The table lists elastic constant C13, elastic constant C11 and elastic constant C44 for 17 crystals that contain germanium. All values were calculated with PBEsol in VASP.

```
crystal             C13 (GPa)  C11 (GPa)  C44 (GPa)
Si3GeC4 (P3m1)             58     473.03        149
Hf3Ge3N8 (R-3m)           125     388.90         98
GeSn3O8 (R-3)             120     386.22         96
Zr2Si3GeN8 (R3m)          133     370.26         87
ZrGeO4 (R-3m)             208     329.52        184
ZnCdGe2O6 (R3)             82     322.46         25
CdGeN2 (P3m1)              88     174.28         41
Si2Ge (I4_1/amd)           56     173.01         71
Si2Ge (P-3m1)              38     172.20         53
Ti2SiGe (P-6m2)           112     128.61        111
BaGaGeH (P3m1)             27     123.04         44
GeSb2Te2Se2 (R-3m)         48      96.72         55
Hg2GeSnAs4 (I-4)           47      81.24         35
GeSn (P3m1)                30      80.04         23
In4GeBi2Te (I-42m)         31      52.41         21
RbGe2AsBr2 (P-6m2)         28      47.78         23
CsGeCl3 (R3m)               8      27.08         13
```

184 GPa for ZrGeO4 is the highest elastic constant C44 listed. The lowest is 13 GPa, for CsGeCl3. The table shows a tendency: a higher elastic constant C44 goes mostly with a higher elastic constant C11. The tendency does not always hold. For GeSb2Te2Se2, the elastic constant C44 is higher than for ZnCdGe2O6 (55 GPa against 25 GPa), and still its elastic constant C11 is lower (96.72 GPa against 322.46 GPa). The same break shows for ZrGeO4 against Hf3Ge3N8. With the higher elastic constant C44, 184 GPa against 98 GPa, ZrGeO4 still has an elastic constant C11 that is lower, 329.52 GPa against 388.90 GPa. Whether every one of these crystals can be made is not shown by such calculations. Some are known only on paper.